**Crystals that contain aluminium: volume per atom and density**

The table lists 9 crystals that contain aluminium together with their volume per atom and density, calculated with PET-OMAD-S+D3(BJ) in UPET. No calculation enters the mean atomic mass, which is given by the formula of each crystal.

| crystal | structure | mean atomic mass (u) | volume per atom (Å³) | density (g/cm³) |
|---|---|---|---|---|
| AlGa3O6 | Cm | 33.21 | 10.07 | 5.48 |
| Al2GaInN4 | P-6m2 | 36.82 | 11.34 | 5.39 |
| AlInSbAs | Pmm2 | 84.62 | 27.53 | 5.10 |
| Al2InN3 | Cm | 35.13 | 11.75 | 4.96 |
| AlIn3As2P2 | Fmm2 | 72.90 | 24.61 | 4.92 |
| AlInSbP | Pmm2 | 73.63 | 26.07 | 4.69 |
| ScAl2InN4 | Pm | 33.72 | 12.35 | 4.54 |
| AlGa2In3P6 | Pm | 58.06 | 22.05 | 4.37 |
| Al4B3P7 | Cm | 25.51 | 15.77 | 2.69 |

Crystals with a larger volume per atom tend to have a higher mean atomic mass as well. Of Al4B3P7 and Al2GaInN4, it is Al4B3P7 that has the larger volume per atom (15.77 Å³, against 11.34 Å³ for Al2GaInN4). Its mean atomic mass, however, is lower: 25.51 u against 36.82 u. Of the crystals listed, 3 contain nitrogen. Their mean volume per atom is 11.81 Å³, while that of the others is 21.02 Å³.